The table lists maximum atomic spin moments for 10 crystals that contain iridium, calculated with PBEsol in Quantum ESPRESSO. Mean atomic masses are taken from the formulas, not from the calculations.

```
crystal,max. spin moment of an atom (μB),mean atomic mass (u)
CoIr2 (CdI2 type),1.6,147.8
CoIr2Ru (Cm),1.4,136.1
Pd2IrRuGe2 (P4/nmm),0.5,108.6
Co5IrW2 (Amm2),0.6,106.8
AlCo2Ir (Immm),1.7,84.3
Cs2IrCl6 (Fm-3m),0.5,74.5
NaSr6LiIr2O12 (R32),0.8,51.5
V2IrRuO6 (R3),1.2,49.1
CuIrF8 (Imm2),0.9,40.8
Na4IrRuO6 (C2),1.2,40.1
```

Crystals that contain cobalt (4 of them) average 1.3 μB in maximum atomic spin moment. The remaining crystals average 0.8 μB. For these crystals, mean atomic mass and maximum atomic spin moment are not related in any evident way.